**Crystals that contain oxygen and their longitudinal speed of sound, Poisson's ratio, elastic constant C12 and elastic constant C33**

I ran SevenNet-l3i5+D3(BJ) calculations in SevenNet 0.13.0 for 15 crystals that contain oxygen. The table gives their longitudinal speed of sound, Poisson's ratio, elastic constant C12 and elastic constant C33.

| crystal | structure | longitudinal speed of sound (km/s) | Poisson's ratio | C12 (GPa) | C33 (GPa) |
|---|---|---|---|---|---|
| ScBiO4 | I-4 | 2.41 | 0.246 | 2 | 17 |
| Li2TaOF5 | P3_1 | 4.51 | 0.233 | 29 | 115 |
| Sr4Sb2O | I4/mmm | 3.79 | 0.298 | 30 | 72 |
| Cs2CdS2O6 | R-3m | 3.46 | 0.284 | 39 | 30 |
| LaAgTeO | P3m1 | 3.38 | 0.420 | 60 | 134 |
| HfSi2SnO8 | I-4m2 | 7.41 | 0.306 | 65 | 427 |
| Ba2TaAlO6 | P4/mmm | 6.31 | 0.234 | 102 | 210 |
| Sr2NbAlO6 | P4/mmm | 7.54 | 0.252 | 106 | 231 |
| Sc3SbO6 | R3 | 6.41 | 0.305 | 119 | 153 |
| ZnO | wurtzite | 5.80 | 0.376 | 121 | 199 |
| ScInO3 | R-3 | 6.76 | 0.323 | 145 | 217 |
| AlIn3O6 | R3 | 6.39 | 0.311 | 151 | 230 |
| ScAl2InO6 | P-3m1 | 8.15 | 0.295 | 156 | 306 |
| Zr3Hf2O10 | R-3m | 6.85 | 0.323 | 164 | 331 |
| Hf2SiGeO8 | I-4 | 6.68 | 0.325 | 189 | 342 |

Crystals with a higher elastic constant C33 mostly have a higher longitudinal speed of sound as well. It is a tendency, not a strict rule. Hf2SiGeO8 is one case that doesn't fit. Its elastic constant C33 of 342 GPa is higher than the 231 GPa of Sr2NbAlO6. Its longitudinal speed of sound of 6.68 km/s is lower than the 7.54 km/s of Sr2NbAlO6. The mean longitudinal speed of sound is 7.10 km/s for the 4 crystals that contain aluminium. It is 5.22 km/s for all others.